For 12 crystals that contain copper, the density, volume per atom and formation energy were calculated with SevenNet-0 using SevenNet 0.13.0, and the results are given below. The mean atomic mass is not a calculated result but follows from the formula.

| crystal | density (g/cm³) | volume per atom (Å³) | formation energy (eV/atom) | mean atomic mass (u) |
|---|---|---|---|---|
| Cu5Au3Sn8 (P-3m1) | 9.26 | 20.82 | −0.101 | 116.1 |
| In2Cu (I4/mmm) | 7.83 | 20.71 | 0.063 | 97.7 |
| TaCuS3 (Pnma) | 5.60 | 20.21 | −0.778 | 68.1 |
| Al2Cu2Au3Sn2 (P3m1) | 9.88 | 18.84 | −0.150 | 112.2 |
| InNiCuSb (P2_1) | 8.38 | 17.78 | −0.092 | 89.7 |
| CuIr2S4 (spinel) | 7.79 | 17.54 | −0.355 | 82.3 |
| AlCuRh (half-Heusler) | 6.96 | 15.38 | −0.149 | 64.5 |
| TiAl8CoCu2 (P422) | 4.13 | 15.07 | −0.275 | 37.5 |
| TiCu2Ag (F-43m) | 8.01 | 14.66 | 0.046 | 70.7 |
| NiCu2Sn (Cmcm) | 9.17 | 13.78 | −0.084 | 76.1 |
| Co3NiCu2 (C2/m) | 8.89 | 11.29 | 0.112 | 60.4 |
| MgCu2SiO4 (P-3m1) | 4.64 | 10.89 | −1.377 | 30.4 |

As a tendency, the mean atomic mass grows with the volume per atom across these crystals. The tendency does not hold for TaCuS3 and CuIr2S4. With 20.21 Å³ against 17.54 Å³, TaCuS3 leads in volume per atom, while its mean atomic mass of 68.1 u is lower than the 82.3 u of CuIr2S4.